### Computed mean nearest-neighbour distance and band gap for sheets that contain tellurium

Below are calculated values for 9 sheets that contain tellurium. The table gives the mean nearest-neighbour distance and band gap, computed with PBEsol in the unnamed code.

\begin{tabular}{lrr}
\hline
crystal & mean nearest-neighbour distance (Å) & band gap (eV) \\
\hline
TaSn2TeS5 & 2.503 & 0.00 \\
NbCoTe2 & 2.520 & 0.00 \\
WMoTe3S & 2.549 & 1.28 \\
ZrPtSn2Te2Se4S2 & 2.556 & 0.25 \\
SiSnTe3S & 2.557 & 0.00 \\
Ga2In2Te3Se & 2.650 & 1.58 \\
Sc3AsTe5Se & 2.750 & 0.19 \\
YTe2I2 & 2.860 & 1.02 \\
ZrSnTe4 & 2.891 & 0.00 \\
\hline
\end{tabular}

Compare WMoTe3S (mean nearest-neighbour distance 2.549 Å, band gap 1.28 eV) with SiSnTe3S (mean nearest-neighbour distance 2.557 Å, band gap 0.00 eV). The mean nearest-neighbour distances nearly match, the band gaps do not. In this table, the mean nearest-neighbour distance and the band gap show no clear relation. The 4 crystals that contain tin have a mean band gap of 0.06 eV. The others have a mean of 0.81 eV.